**Calculated volume per atom, maximum zone-centre phonon frequency without LO shift and effective hole mass for crystals that contain oxygen**

The 6 crystals that contain oxygen in the table below are compared by their volume per atom, maximum zone-centre phonon frequency without LO shift and effective hole mass. Every entry is a calculated value, obtained with PBE as implemented in CP2K 2026.2.

| crystal | structure | volume per atom (Å³) | max. phonon at Γ, no LO shift (cm⁻¹) | hole mass (mₑ) |
|---|---|---|---|---|
| CaTi2PbO6 | I4mm | 13.4 | 802.78 | 0.8 |
| LaLuO3 | P3m1 | 15.0 | 512.69 | 1.1 |
| LaScO3 | P3m1 | 14.3 | 574.17 | 1.8 |
| ZrSnO4 | Cmmm | 13.1 | 702.30 | 1.9 |
| AlGaIn2O6 | P-6m2 | 11.7 | 701.18 | 1.9 |
| TiZn2GeO6 | R3 | 10.3 | 712.05 | 2.8 |

- Of all the entries, TiZn2GeO6 shows the largest effective hole mass and CaTi2PbO6 the smallest: 2.8 mₑ against 0.8 mₑ.
- Where the effective hole mass is larger, the volume per atom is generally smaller.
- One departure from the rule concerns LaLuO3 and CaTi2PbO6. Although LaLuO3 has the larger effective hole mass (1.1 mₑ, compared with 0.8 mₑ), its volume per atom of 15.0 Å³ is larger than the 13.4 Å³ of CaTi2PbO6.